Here we list density and volume per atom for 13 crystals of two elements. The calculations used r2SCAN+D3(BJ) and were run in VASP 6.6.1. Unlike the other values, the mean atomic mass does not come from the calculations. It is fixed by the formula.

```
crystal  structure  density (g/cm³)  mean atomic mass (u)  volume per atom (Å³)
GdCd     CsCl type              8.6                   135                 25.92
ZnAu     CsCl type             14.2                   131                 15.29
PbS      rock salt              7.6                   120                 26.25
AlPt         P2_13             12.9                   111                 14.30
NbRu        P4/mmm             10.3                    97                 15.59
HfBe2       P6/mmm              8.5                    66                 12.82
TiAl     CsCl type              4.0                    37                 15.71
TiO      CsCl type              5.9                    32                  8.95
SiF           R-3m              3.4                    24                 11.45
SiC       wurtzite              3.3                    20                 10.22
SiO2        P6_422              2.5                    20                 13.57
CF4             P1              2.0                    18                 14.56
MgB2        P6/mmm              2.7                    15                  9.36
```

Among these crystals, the volume per atom of PbS is largest, at 26.25 Å³. The volume per atom of TiO is smallest, at 8.95 Å³. The table shows a trend. Where the mean atomic mass is higher, the volume per atom is mostly larger. TiO is an exception. Its mean atomic mass is higher than that of CF4 (32 u against 18 u). Yet its volume per atom is smaller: 8.95 Å³ against 14.56 Å³.